For 7 point defects in crystals that contain oxygen, the gap between filled and empty levels and maximum atomic spin moment were calculated with HSEsol in the unnamed code. The values are given below. The calculations used structures previously relaxed with PBEsol.

| crystal | crystal structure | defect | gap between filled and empty levels (eV) | max. spin moment of an atom (μB) |
|---|---|---|---|---|
| WO3 | ReO3 type | W vacancy, cell of 31 atoms | 0.00 | 0.89 |
| BaHfSO2 | P4mm | Fe-doped, cell of 40 atoms | 1.08 | 3.20 |
| Sc2O3 | Ia-3 | Sc interstitial, cell of 41 atoms | 0.00 | 0.19 |
| SrTiO3 | I4/mcm | Ti vacancy, cell of 39 atoms | 0.00 | 0.47 |
| SnSeO4 | Pnma | In-doped, cell of 24 atoms | 1.30 | 0.18 |
| NaLiTaNbO6 | R3 | Li vacancy, cell of 39 atoms | 0.00 | 0.11 |
| LaN3O6 | R3m | Hf-doped, cell of 50 atoms | 0.00 | 0.05 |

The largest maximum atomic spin moment in the table is found for Fe-doped BaHfSO2 (3.20 μB), the smallest for Hf-doped LaN3O6 (0.05 μB). No tendency linking the gap between filled and empty levels to the maximum atomic spin moment can be made out from these values.